Calculations with r2SCAN+D3(BJ)-ATM in the unnamed plane-wave code gave the density, band gap and birefringence of 8 crystals that contain lithium shown in the table.

| crystal | structure | density (g/cm³) | band gap (eV) | birefringence, extraordinary less ordinary index |
|---|---|---|---|---|
| LiTa2AgO6 | R3 | 8.306 | 2.772 | -0.020 |
| LiO | P6_3/mmc | 2.430 | 2.858 | 0.310 |
| LiTaO3 | R3c | 7.514 | 4.386 | 0.011 |
| Li2O | antifluorite | 2.114 | 5.806 | 0.000 |
| Li4Cl3F | Pm-3m | 2.180 | 6.617 | 0.000 |
| Li2ClF | P4/mmm | 2.249 | 7.298 | -0.036 |
| LiCl | rock salt | 2.155 | 7.433 | 0.000 |
| LiF | rock salt | 2.753 | 10.474 | 0.000 |

There is no evident relation between band gap and birefringence among these crystals. Among the crystals listed, birefringence is highest for LiO and lowest for Li2ClF, with 0.310 and -0.036 respectively.